Crystals that contain selenium and their calculated band gaps

Calculations with B3LYP in VASP have given us the band gaps of 13 crystals that contain selenium, which are set out in the table below. Structural relaxation had already been carried out with PBE before these values were calculated. Unlike the other columns, the mean atomic mass was not calculated but taken from the formula of each crystal.

```
crystal              mean atomic mass (u)  band gap (eV)
Sc2SeO2 (I4/mmm)                     40.2            2.5
SnSe2O6 (Pa-3)                       41.4            4.5
K3NaSe2 (P-4m2)                      49.7            3.3
VCu3SeS3 (R3m)                       52.1            2.3
K2Se (antifluorite)                  52.4            3.4
GaCuSeS (Cc)                         61.1            1.8
MnSe (NiAs type)                     67.0            2.1
VCu3Se4 (P-43m)                      69.7            2.2
FeSe2 (Pnnm)                         71.3            1.9
ZrPbSeO2 (P4/mmm)                    81.9            2.1
ZnCdSe2 (P6_3mc)                     83.9            1.9
Bi2SeO2 (I4/mmm)                    105.8            1.5
Cd2TeSe (R3m)                       107.8            1.2
```

The band gap ranges from 1.2 eV for Cd2TeSe up to 4.5 eV for SnSe2O6. On the whole, crystals with a larger band gap tend to have a lower mean atomic mass, although the trend is not without exceptions. Against this trend, ZrPbSeO2 combines a larger band gap than GaCuSeS (2.1 eV versus 1.8 eV) with a mean atomic mass that is higher (81.9 u versus 61.1 u).